The table below lists the volume per atom and band gap of 8 crystals that contain strontium, which I calculated with PBEsol in VASP. Note on the mean atomic mass: it follows from the formula and does not depend on the calculations.

```
crystal        structure  mean atomic mass (u)  volume per atom (Å³)  band gap (eV)
SrCa                Pmmm                  63.8                 45.89            0.0
Sr2Fe4P3Br3         Amm2                  60.9                 20.91            0.0
SrHfCO              P3m1                  73.5                 18.27            1.4
SrLaInO4            I4mm                  57.9                 15.13            2.8
Sr2HfPbO6           C2/m                  65.7                 14.04            2.3
BaSrScNbO6            R3                  45.9                 13.38            2.9
SrCaH4C2Cl2O6         Cm                  20.2                 12.28            3.5
Sr2RuH6            Fm-3m                  31.4                 11.83            2.1
```

SrCa has the largest volume per atom in the table, at 45.89 Å³, while the smallest volume per atom, 11.83 Å³, belongs to Sr2RuH6. Crystals with a larger volume per atom tend to have a smaller band gap, although the trend is not without exceptions.

The tendency does not hold for SrLaInO4 and Sr2RuH6. The volume per atom of SrLaInO4 is larger (15.13 Å³, against 11.83 Å³ for Sr2RuH6). Its band gap is larger (2.8 eV, against 2.1 eV). Averaged over the 5 crystals that contain oxygen, the volume per atom is 14.62 Å³. For the remaining crystals, the mean is 26.21 Å³.